Lattice parameter b, minimum direct gap, lattice parameter c and linear thermal expansion coefficient at 300 K in crystals of space group Pnma, computed values

Below are 6 crystals of space group Pnma. We calculated their lattice parameter b, minimum direct gap, lattice parameter c and linear thermal expansion coefficient at 300 K with r2SCAN, using VASP 6.6.1.

```
crystal  b (Å)  minimum direct gap (eV)  c (Å)  linear thermal expansion at 300 K (×10⁻⁶/K)
TlAgTe   4.910                    0.972   7.93                                        28.85
TlAgS    4.395                    0.629   7.19                                        19.86
CaF2     3.564                    8.667   7.00                                        18.52
SrH2     3.844                    4.341   7.30                                        15.38
BaH2     4.146                    3.839   7.85                                        14.73
CaH2     3.559                    4.240   6.77                                        14.72
```

Crystals with a larger lattice parameter b tend to have a larger linear thermal expansion coefficient at 300 K as well. Compare BaH2 (lattice parameter b 4.146 Å, linear thermal expansion coefficient at 300 K 14.73 ×10⁻⁶/K) with CaF2 (lattice parameter b 3.564 Å, linear thermal expansion coefficient at 300 K 18.52 ×10⁻⁶/K). BaH2 has the larger lattice parameter b, yet the smaller linear thermal expansion coefficient at 300 K. Going down a group gives this series: CaH2 14.72 ×10⁻⁶/K, SrH2 15.38 ×10⁻⁶/K, BaH2 14.73 ×10⁻⁶/K. The linear thermal expansion coefficient at 300 K shows no steady rise or fall.